# Minimum direct gaps of crystals of three elements

For 13 crystals of three elements, minimum direct gaps were calculated with WC in SIESTA 5.4.2 and are tabulated below. Geometries come from an earlier relaxation with r2SCAN. Mean atomic masses are taken from the formulas rather than computed.

| crystal | structure | mean atomic mass (u) | minimum direct gap (eV) |
|---|---|---|---|
| Si14GeSn | P-42m | 36.53 | 0.218 |
| Zn2Cd3Se5 | R3m | 86.28 | 0.629 |
| Ge2SnN4 | P2_1/m | 45.71 | 1.148 |
| Ti3SnO8 | C2/m | 32.53 | 1.533 |
| Hf2N2O | P2_1/m | 80.20 | 1.801 |
| SrTiO3 | I4/mcm | 36.70 | 1.833 |
| CaTiO3 | Cmcm | 27.19 | 2.111 |
| Y2Ti2O7 | Fd-3m | 35.05 | 2.863 |
| TiZnO3 | R-3 | 32.25 | 3.110 |
| Mg3WO6 | R-3 | 35.27 | 3.297 |
| LaScO3 | P3m1 | 46.37 | 3.693 |
| KCaI3 | cubic perovskite | 91.98 | 3.706 |
| Al2SiO5 | P-1 | 20.26 | 5.778 |

The minimum direct gap is largest for Al2SiO5, at 5.778 eV, and smallest for Si14GeSn, at 0.218 eV. No clear trend links the mean atomic mass to the minimum direct gap for these crystals.